None of the values in this table are measured. The lattice parameter c and mean nearest-neighbour distance of these 8 crystals of space group P2/m that contain cobalt come from r2SCAN calculations carried out in the unnamed plane-wave code. Do not confuse the mean atomic mass with the calculated values. It is taken from the formula.

| crystal | mean atomic mass (u) | c (Å) | mean nearest-neighbour distance (Å) |
|---|---|---|---|
| Al5Co | 32.3 | 6.50 | 2.5951 |
| Co2NiRuSi8 | 41.9 | 6.66 | 2.3068 |
| CoNi2RuSi8 | 41.8 | 6.69 | 2.3164 |
| CoNiIrRuSi8 | 53.0 | 6.86 | 2.3294 |
| In4Co7Au | 89.1 | 7.51 | 2.5843 |
| Fe3Co2Ni7 | 58.0 | 7.85 | 2.4668 |
| MnFe2Co2Ni7 | 57.9 | 7.85 | 2.4617 |
| Mn3Co2Ni7 | 57.8 | 7.87 | 2.4973 |

On the whole, mean atomic mass and lattice parameter c move in the same direction here. Crystals with a higher mean atomic mass mostly show a larger lattice parameter c. A counterexample is In4Co7Au, which has a higher mean atomic mass than Mn3Co2Ni7 (89.1 u against 57.8 u) and still a lattice parameter c that is smaller (7.51 Å against 7.87 Å). The mean lattice parameter c is 6.74 Å for the 3 crystals that contain silicon and 7.52 Å for all the others.